The table below contains 12 crystals of space group I-4m2 that contain oxygen, together with their net spin moment per atom, band gap, formation energy and mean nearest-neighbour distance as calculated in VASP with PBE.

```
crystal    net moment per atom (μB)  band gap (eV)  formation energy (eV/atom)  mean nearest-neighbour distance (Å)
MgCdNi4O8                     0.285            0.0                     -1.0788                               1.9616
CdNi4HgO8                     0.279            0.0                     -0.7260                               1.9837
ZnCdNi4O8                     0.285            0.0                     -0.9078                               1.9643
ErNbO4                        0.500            0.0                     -3.0032                               2.0222
NbVO4                         0.311            0.0                     -2.5040                               1.9874
TiTaO4                        0.132            0.0                     -2.8598                               2.0065
Li2CrFeO4                     0.893            0.0                     -1.7743                               2.0083
ErTaO4                        0.500            0.0                     -3.1092                               2.0261
CdCo2O3                       1.000            0.0                     -0.7495                               2.0126
CeGd2O3                       2.817            0.0                     -2.6845                               2.3204
Li2MnFeO4                     1.004            0.0                     -1.7134                               2.0044
FeSbO4                        0.000            1.4                     -1.3193                               2.0013
```

The highest formation energy in the table belongs to CdNi4HgO8, at -0.7260 eV/atom, and the lowest to ErTaO4, at -3.1092 eV/atom. The mean nearest-neighbour distance broadly runs against the formation energy: where the formation energy is higher, the mean nearest-neighbour distance is mostly smaller. One exception concerns CdCo2O3 and NbVO4. The formation energy is higher for CdCo2O3 (-0.7495 eV/atom) than for NbVO4 (-2.5040 eV/atom), while the mean nearest-neighbour distance of CdCo2O3, at 2.0126 Å, is larger than that of NbVO4, at 1.9874 Å. The mean formation energy is -0.8655 eV/atom for the 4 crystals that contain cadmium and -2.3710 eV/atom for the others.